The table below lists the density of states near the Fermi level and change in volume per atom of 8 point defects in crystals that contain zirconium, calculated with PBE in VASP 6.6.1.

| crystal | crystal structure | defect | DOS within 0.4 eV of the Fermi level (states/eV per atom) | change in volume (%) |
|---|---|---|---|---|
| ZrTiN | Cmmm | Se-doped, cell of 24 atoms | 0.55 | 5.7 |
| ZrTiN2 | R-3m | 25% Hf | 0.37 | 2.5 |
| Zr8C3N5 | Cmm2 | 12.5% Nb | 0.28 | -1.6 |
| ZrV2 | cubic Laves | 6.25% Ta | 1.78 | 1.5 |
| ZrHfC2 | R-3m | 25% F | 0.38 | 21.3 |
| ZrHfCN | R3m | 14.3% W | 0.24 | -1.4 |
| Zr2AlN | P6_3/mmc | 25% O | 0.43 | -0.3 |
| ZrHf3N4 | P4/mmm | Mo-doped, cell of 32 atoms | 0.32 | -1.0 |

Crystals with a higher density of states near the Fermi level tend to have a larger change in volume per atom as well. Compare ZrV2 with 6.25% Ta and ZrHfC2 with 25% F: the density of states near the Fermi level is 1.78 states/eV per atom for ZrV2 with 6.25% Ta and 0.38 states/eV per atom for ZrHfC2 with 25% F, so ZrV2 with 6.25% Ta has the higher density of states near the Fermi level. Its change in volume per atom, however, is smaller: 1.5 % against 21.3 %. Reading down the density of states near the Fermi level column, the highest value is that of ZrV2 with 6.25% Ta, 1.78 states/eV per atom, and the lowest value is that of ZrHfCN with 14.3% W, 0.24 states/eV per atom.